### Computed density of states near the Fermi level and Fermi velocity for a set of crystals that contain tungsten

Calculations with r2SCAN, carried out in GPAW 26.7.0, gave the density of states near the Fermi level and Fermi velocity of 7 crystals that contain tungsten shown in the table. The values of mean atomic mass were taken from the formulas and were not part of the computed results.

\begin{tabular}{lrrrr}
\hline
crystal & structure & DOS within 0.2 eV of the Fermi level (states/eV per atom) & mean atomic mass (u) & mean Fermi velocity (×10⁵ m/s) \\
\hline
NiRuWMo & Pmm2 & 0.929 & 109.89 & 3.53 \\
NbW2 & CdI2 type & 0.418 & 153.53 & 8.13 \\
V2WMo & Heusler & 0.733 & 95.42 & 6.02 \\
WS & WC type & 0.816 & 107.95 & 5.75 \\
RuW3 & P2/m & 0.810 & 163.15 & 4.74 \\
HfW & CsCl type & 1.526 & 181.17 & 5.12 \\
HfW & R-3m & 1.277 & 181.17 & 4.66 \\
\hline
\end{tabular}

Of the crystals in the table, NbW2 had the highest Fermi velocity (8.13 ×10⁵ m/s) and NiRuWMo the lowest Fermi velocity (3.53 ×10⁵ m/s). When the crystals were compared pairwise, the one with the higher Fermi velocity usually had the lower density of states near the Fermi level. Compared with NiRuWMo, HfW (CsCl type) had a higher Fermi velocity (5.12 ×10⁵ m/s against 3.53 ×10⁵ m/s) but a higher density of states near the Fermi level (1.526 states/eV per atom against 0.929 states/eV per atom), contrary to the trend.